Calculated ionisation energy, electron affinity and minimum direct gap for films with (0001) faces

Using VASP 6.6.1 with PBEsol, the ionisation energy, electron affinity and minimum direct gap were calculated for 13 films with (0001) faces. The table shows the results.

```
crystal         crystal structure                               film  ionisation energy (eV)  electron affinity (eV)  minimum direct gap (eV)
Y2Al8O15(0001)                  –             11 Å, Y at the surface                    1.76                    1.08                     0.77
Y2O3(0001)                  P-3m1                             11.8 Å                    6.40                    2.21                     4.27
Bi(0001)                     R-3m                              3.9 Å                    4.69                    4.22                     0.47
C(0001)                  P6_3/mmc                   18.7 Å, H-capped                    3.07                    0.77                     2.29
Na3P(0001)               P6_3/mmc                             17.5 Å                    2.67                    2.19                     0.48
SiO2(0001)                 P3_221                             12.7 Å                    8.38                    4.62                     3.82
MgTiO3(0001)                  R-3                             13.9 Å                    5.93                    2.39                     3.55
Sr3AlN3(0001)              P6_3/m                             10.7 Å                    3.40                    2.81                     0.59
Al2O3(0001)                P3_121                              8.3 Å                    6.99                    3.51                     3.62
InCu3O2(0001)                R-3m                             13.0 Å                    4.33                    4.05                     0.28
ScAl5O9(0001)                   –            13 Å, Sc at the surface                    2.90                    1.01                     1.95
Si4Cl(0001)                     –  13 Å, H-capped, Cl at the surface                    5.44                    4.94                     1.12
CO2(0001)                  P3_221                              7.7 Å                    9.22                    3.92                     5.51
```

On the whole, the ionisation energy is higher where the minimum direct gap is larger. The tendency does not hold for Y2Al8O15(0001) and InCu3O2(0001): Y2Al8O15(0001) has the larger minimum direct gap, 0.77 eV against 0.28 eV, but a lower ionisation energy, 1.76 eV against 4.33 eV. A second exception involves ScAl5O9(0001) and Bi(0001). ScAl5O9(0001) has the larger minimum direct gap (1.95 eV against 0.47 eV), yet its ionisation energy of 2.90 eV is lower than the 4.69 eV found for Bi(0001). Averaged over the 8 crystals that contain oxygen, the minimum direct gap is 2.97 eV, compared with 0.99 eV for the rest.